### Calculated work function and density of states near the Fermi level of films with (10-10) faces

For 11 films with (10-10) faces, the work function and density of states near the Fermi level were calculated with r2SCAN, using the unnamed code. The results are given in the table below. The structures entering these calculations were taken from an earlier relaxation with PBE.

| crystal | crystal structure | film | work function (eV) | DOS within 0.2 eV of the Fermi level (states/eV per atom) |
|---|---|---|---|---|
| ZrTi2C3(10-10) | P-3m1 | 5.5 Å | 4.21 | 0.75 |
| Mo5P4C(10-10) | – | 14 Å, C at the surface | 4.25 | 0.53 |
| HfW5N6(10-10) | P-31m | 13.0 Å | 4.18 | 0.51 |
| ScNbInC(10-10) | P6_3mc | 14.1 Å | 3.43 | 0.53 |
| NiPd5(10-10) | P-3m1 | 9.6 Å | 4.84 | 1.05 |
| Ti3Ta3Cu2Ru4(10-10) | P-3m1 | 7.6 Å | 3.96 | 0.77 |
| Co2NiSi6(10-10) | P-3m1 | 6.6 Å | 4.93 | 0.47 |
| PtSb2(10-10) | P-3m1 | 10.4 Å | 4.57 | 0.39 |
| Mn3Ga2InNi6(10-10) | P-3m1 | 10.8 Å | 4.27 | 0.57 |
| Ni(10-10) | hcp | 8.6 Å | 4.74 | 1.28 |
| HfNbAlC(10-10) | P-3m1 | 11.1 Å | 3.94 | 0.53 |

The work function and the density of states near the Fermi level show no clear relation in this table. Of all crystals listed, Co2NiSi6(10-10) has the largest work function (4.93 eV), while ScNbInC(10-10) has the smallest (3.43 eV). The 4 crystals that contain nickel have a mean work function of 4.70 eV, while the others have a mean of 4.08 eV.